**Crystals of space group Pmm2 and their effective hole mass, lattice parameter c and density**

The following table gives calculated values for the effective hole mass, lattice parameter c and density of 8 crystals of space group Pmm2. All values come from rev-vdW-DF2 calculations performed in Quantum ESPRESSO 7.5.

| crystal | hole mass (mₑ) | c (Å) | density (g/cm³) |
|---|---|---|---|
| Ga2B2PN3 | 1.129 | 5.3386 | 3.6 |
| TaPb2BiO6 | 1.411 | 5.4085 | 8.8 |
| WMo3S8 | 0.755 | 5.4892 | 5.6 |
| NbReW2S8 | 0.740 | 5.5132 | 6.9 |
| W3MoSe8 | 0.939 | 5.7199 | 8.6 |
| Al3Ga5N8 | 0.427 | 5.7379 | 5.2 |
| AlBP2 | 0.515 | 6.3638 | 2.2 |
| AlBAs2 | 0.464 | 6.6407 | 3.6 |

The effective hole mass is largest for TaPb2BiO6, with 1.411 mₑ, and smallest for Al3Ga5N8, with 0.427 mₑ. A larger effective hole mass is usually accompanied by a smaller lattice parameter c in this table. An exception is TaPb2BiO6 compared with Ga2B2PN3. Its effective hole mass is larger: 1.411 mₑ versus 1.129 mₑ. Its lattice parameter c is larger: 5.4085 Å versus 5.3386 Å. For the 3 crystals that contain aluminium, the effective hole mass averages 0.469 mₑ. The other crystals have a mean value of 0.995 mₑ.